Listed below are the change in volume per atom, gap between filled and empty levels, maximum atomic spin moment and distance to the site's neighbours of 7 point defects in crystals that contain oxygen, as calculated using MS2 and the VASP code.

\begin{tabular}{lrrrrrr}
\hline
crystal & crystal structure & defect & change in volume (\%) & gap between filled and empty levels (eV) & max. spin moment of an atom (μB) & mean distance to neighbours (Å) \\
\hline
La2SO2 & P-3m1 & 25\% As, +3\% biaxial strain in the (0001) plane & 1.746 & 0.107 & 0.3 & 3.117 \\
Sc3PO7 & R3m & 14.3\% F & 5.362 & 0.460 & 0.2 & 1.680 \\
SiO2 & P4\_2/mnm & P-doped, cell of 24 atoms & 9.174 & 1.366 & 0.4 & 2.075 \\
Ta2O5 & Cmmm & 25\% Pd & -1.433 & 0.159 & 0.3 & 1.959 \\
In2O3 & Ia-3 & Cd-doped, cell of 40 atoms & 0.534 & 0.000 & 0.1 & 2.262 \\
CaH12I2O6 & P321 & Se-doped, cell of 42 atoms & -3.245 & 0.696 & 0.5 & 2.472 \\
KSrCO3F & Amm2 & Bi-doped, +2\% biaxial strain in the (11-20) plane, cell of 28 atoms & -0.942 & 0.841 & 0.5 & 2.618 \\
\hline
\end{tabular}

The gap between filled and empty levels is largest for P-doped SiO2 (1.366 eV) and smallest for Cd-doped In2O3 (0.000 eV). The data suggest that the gap between filled and empty levels is generally larger in crystals whose maximum atomic spin moment is larger. Not all crystals follow this pattern. The maximum atomic spin moment is larger for La2SO2 with 25% As (0.3 μB) than for Sc3PO7 with 14.3% F (0.2 μB), whereas the gap between filled and empty levels of La2SO2 with 25% As (0.107 eV) is smaller than that of Sc3PO7 with 14.3% F (0.460 eV).